Each row of the table is one of 6 films that contain sulfur, and the columns give the ionisation energy, electron affinity and minimum direct gap. All values come from calculations with r2SCAN, run in the unnamed plane-wave code. All crystal structures in this set come from an earlier relaxation with LDA.

\begin{tabular}{lrrrrr}
\hline
crystal & crystal structure & film & ionisation energy (eV) & electron affinity (eV) & minimum direct gap (eV) \\
\hline
Mg2CdHg2Te3S2(010) & Cm & 8.7 Å & 5.84 & 3.78 & 2.060 \\
In2S3(11-20) & R-3 & 9.7 Å & 6.83 & 5.17 & 1.654 \\
Zr2SN2(11-20) & P6\_3/mmc & 3.6 Å & 5.45 & 4.13 & 1.323 \\
Y4Te4SeS(100) & Imm2 & 8.9 Å & 4.30 & 3.47 & 0.886 \\
MgSnTeS(11-20) & R3m & 18.3 Å & 4.19 & 3.54 & 0.694 \\
Cu2SnS3(010) & Cc & 16.9 Å & 4.89 & 4.73 & 0.157 \\
\hline
\end{tabular}

Of all crystals in the table, In2S3(11-20) has the highest ionisation energy (6.83 eV) and MgSnTeS(11-20) the lowest (4.19 eV). Crystals with a larger minimum direct gap mostly have a higher ionisation energy as well, though not in every case.

Not every pair follows the trend. Mg2CdHg2Te3S2(010), whose minimum direct gap is larger than that of In2S3(11-20) (2.060 eV versus 1.654 eV), has an ionisation energy of 5.84 eV, which is lower than the 6.83 eV found for In2S3(11-20). Averaged over the 3 crystals that contain tellurium, the ionisation energy is 4.78 eV. For the remaining crystals the mean is 5.72 eV.